# Shear modulus and band gap of crystals that contain phosphorus

This table collects calculated shear modulus and band gap for 12 crystals that contain phosphorus, obtained with PBEsol in GPAW 26.7.0.

```
crystal       structure  shear modulus (GPa)  band gap (eV)
OsP2               Pnnm                164.8            0.8
Al3BP4            P-43m                 57.5            1.0
BaPd2P2          I4/mmm                 51.2            0.0
Li2Zn2AsP         P-4m2                 48.8            0.8
AlGeP              P3m1                 46.5            0.6
Al8As7P            Pmm2                 40.1            1.3
Al3In2AsP4         Imm2                 38.7            1.3
Al4Bi2SbP          Pmm2                 28.1            0.2
Sr3BiP            Pm-3m                 23.2            0.0
YP             P6_3/mmc                 18.6            0.0
Zn2PI              P3m1                 14.9            0.7
YP          zinc blende                  6.6            1.5
```

Sorting by the shear modulus gives no clear order in the band gap.

PBEsol usually gives band gaps that are smaller than the measured values.